For 10 crystals of two elements, the Fermi velocity, formation energy and bulk modulus given below were calculated with PBEsol using the unnamed plane-wave code.

| crystal | structure | mean Fermi velocity (×10⁵ m/s) | formation energy (eV/atom) | bulk modulus (GPa) |
|---|---|---|---|---|
| AlIn | R-3m | 13.4 | 0.166 | 55.0 |
| Ga2Au | antifluorite | 11.2 | -0.250 | 86.7 |
| In2Pd | antifluorite | 11.7 | -0.413 | 91.1 |
| Ta2Br | C2/m | 4.0 | 0.082 | 122.7 |
| Nb2F | Fmmm | 5.2 | -0.924 | 156.4 |
| AgMo | R-3m | 5.9 | 0.484 | 195.2 |
| HfN | WC type | 3.5 | -1.480 | 254.8 |
| NbMo3 | Fm-3m | 6.8 | -0.090 | 255.7 |
| AlRu3 | Immm | 3.2 | -0.120 | 271.8 |
| Rh3Mo | Cu3Au type | 3.9 | -0.208 | 303.2 |

Among the crystals listed, Rh3Mo has the highest bulk modulus, at 303.2 GPa, and AlIn the lowest bulk modulus, at 55.0 GPa. Crystals with a higher bulk modulus generally have a lower Fermi velocity.

NbMo3 has a higher bulk modulus than Ta2Br (255.7 GPa against 122.7 GPa), yet its Fermi velocity is higher, at 6.8 ×10⁵ m/s against 4.0 ×10⁵ m/s. The 3 crystals that contain molybdenum have a mean bulk modulus of 251.4 GPa. For the others, the mean is 148.4 GPa.